A computational survey of band gap and formation energy in crystals that contain gallium

Here I report calculated band gap and formation energy for 10 crystals that contain gallium. All values come from PBE calculations carried out in Quantum ESPRESSO.

| crystal | structure | band gap (eV) | formation energy (eV/atom) |
|---|---|---|---|
| Sc4GaN5 | C2/m | 0.5 | −1.504 |
| Sc3Al4GaN8 | R-3m | 1.4 | −1.247 |
| Al2GaN3 | Cm | 3.2 | −1.073 |
| AlGa2N3 | Cmc2_1 | 2.5 | −0.766 |
| Al2GaIn2N5 | Cm | 1.1 | −0.562 |
| Ga4AsP3 | P3m1 | 0.9 | −0.392 |
| AlGa4As5 | Cm | 0.5 | −0.375 |
| AlGaIn2N4 | Ama2 | 0.8 | −0.361 |
| AlGaSbAs | Cm | 0.3 | −0.259 |
| Ga2InN3 | I4/mmm | 0.2 | 0.186 |

The band gap ranges from 0.2 eV for Ga2InN3 to 3.2 eV for Al2GaN3. Crystals with a larger band gap tend to have a lower formation energy.

Compare Al2GaIn2N5 and Sc4GaN5. The band gap of Al2GaIn2N5 is larger (1.1 eV against 0.5 eV), but its formation energy is higher (−0.562 eV/atom against −1.504 eV/atom), contrary to the tendency. Averaged over the 7 crystals that contain aluminium, the band gap is 1.4 eV. The remaining crystals average 0.5 eV.